The table lists shear modulus, Debye temperature and volume per atom for 9 crystals that contain arsenic. All values were calculated with PET-MAD-S 1.6 in UPET 0.3.1.

```json
[
  {"crystal": "Ga5AsN4", "structure": "I-4m2", "shear modulus (GPa)": 67.3, "elastic Debye temperature (K)": 470.1, "volume per atom (Å³)": 13.183},
  {"crystal": "GaInAsN", "structure": "Pm", "shear modulus (GPa)": 39.6, "elastic Debye temperature (K)": 320.7, "volume per atom (Å³)": 18.813},
  {"crystal": "Mg3SbAs", "structure": "P2/c", "shear modulus (GPa)": 18.6, "elastic Debye temperature (K)": 258.1, "volume per atom (Å³)": 23.622},
  {"crystal": "Ga3SbAsP", "structure": "Cm", "shear modulus (GPa)": 39.3, "elastic Debye temperature (K)": 318.6, "volume per atom (Å³)": 23.723},
  {"crystal": "Al3GaSbAs3", "structure": "Pm", "shear modulus (GPa)": 36.7, "elastic Debye temperature (K)": 335.8, "volume per atom (Å³)": 24.409},
  {"crystal": "Al2InAs3", "structure": "P3m1", "shear modulus (GPa)": 33.7, "elastic Debye temperature (K)": 315.0, "volume per atom (Å³)": 24.675},
  {"crystal": "ZnCdSnPbAs4", "structure": "I-4", "shear modulus (GPa)": 25.1, "elastic Debye temperature (K)": 224.2, "volume per atom (Å³)": 27.483},
  {"crystal": "Hg2AsI", "structure": "R-3m", "shear modulus (GPa)": 5.6, "elastic Debye temperature (K)": 88.5, "volume per atom (Å³)": 27.730},
  {"crystal": "Cs2AgAsCl6", "structure": "P4/mmm", "shear modulus (GPa)": 13.8, "elastic Debye temperature (K)": 205.6, "volume per atom (Å³)": 28.680}
]
```

- The shear modulus and the Debye temperature tend to rise together. Crystals with a higher shear modulus mostly have a higher Debye temperature.
- GaInAsN and Al3GaSbAs3 form an exception. GaInAsN has a higher shear modulus (39.6 GPa against 36.7 GPa). Its Debye temperature is lower all the same (320.7 K against 335.8 K).
- Split the table by whether the crystals contain gallium. The 4 that do average 361.3 K in Debye temperature. The rest average 218.3 K.
- For Debye temperature, Ga5AsN4 leads with 470.1 K. Hg2AsI comes last with 88.5 K.